**Table of maximum shift of a host atom, defect formation energy and outward shift of the neighbours: niobium vacancies**

For 15 niobium vacancies I calculated the maximum shift of a host atom, defect formation energy and outward shift of the neighbours with PET-MAD-S 1.6, using UPET 0.3.1. The results are in the table.

```
crystal   crystal structure                                                                  defect  max. shift of a host atom (Å)  defect formation energy (eV)  mean outward shift of neighbours (Å)
NbN                 WC type                                            Nb vacancy, cell of 35 atoms                            0.1                          0.15                                 0.100
Ti2NbN3                Immm                                            Nb vacancy, cell of 29 atoms                            0.1                          1.15                                 0.018
TiNbRu2             Heusler                                            Nb vacancy, cell of 31 atoms                            0.1                          1.62                                 0.045
HfNb3N4                Imm2                              Nb vacancy (site 1 of 2), cell of 31 atoms                            0.1                          1.72                                 0.072
Nb3Si                 Pm-3n                                            Nb vacancy, cell of 31 atoms                            0.2                          1.84                                 0.008
HfNb2CN2              P-3m1                                            Nb vacancy, cell of 23 atoms                            0.1                          2.30                                 0.030
Nb3Sn                 Pm-3n                                            Nb vacancy, cell of 31 atoms                            0.1                          2.35                                 0.005
Nb3Ru                P4/mmm                    Nb vacancy (next to 4 Nb and 4 Ru), cell of 31 atoms                            0.1                          2.59                                −0.006
NbGe2                P6_222                                            Nb vacancy, cell of 26 atoms                            0.2                          2.83                                −0.039
Nb2MoSi6               C222                                            Nb vacancy, cell of 35 atoms                            0.1                          3.88                                −0.059
Nb2PC              P6_3/mmc                                            Nb vacancy, cell of 31 atoms                            0.1                          3.90                                −0.018
NbVC                   P3m1                                            Nb vacancy, cell of 26 atoms                            0.1                          4.04                                 0.050
NbSnS2             P6_3/mmc                                            Nb vacancy, cell of 31 atoms                            0.2                          4.90                                −0.015
Ta3NbC4               P-6m2                                            Nb vacancy, cell of 31 atoms                            0.1                          4.96                                 0.037
ScNbC2                 R-3m  Nb vacancy, −0.5% biaxial strain in the (0001) plane, cell of 27 atoms                            0.1                          9.22                                 0.137
```

- The defect formation energy and the outward shift of the neighbours do not appear to be related in any clear way here.
- Of all entries, the Nb vacancy in ScNbC2 comes out with the highest defect formation energy (9.22 eV). The lowest defect formation energy is that of the Nb vacancy in NbN, at 0.15 eV.
- The 5 crystals that contain carbon have a mean defect formation energy of 4.88 eV, the others one of 2.30 eV.

I treat the defects as neutral and take the energies for exchange of atoms with the pure elements.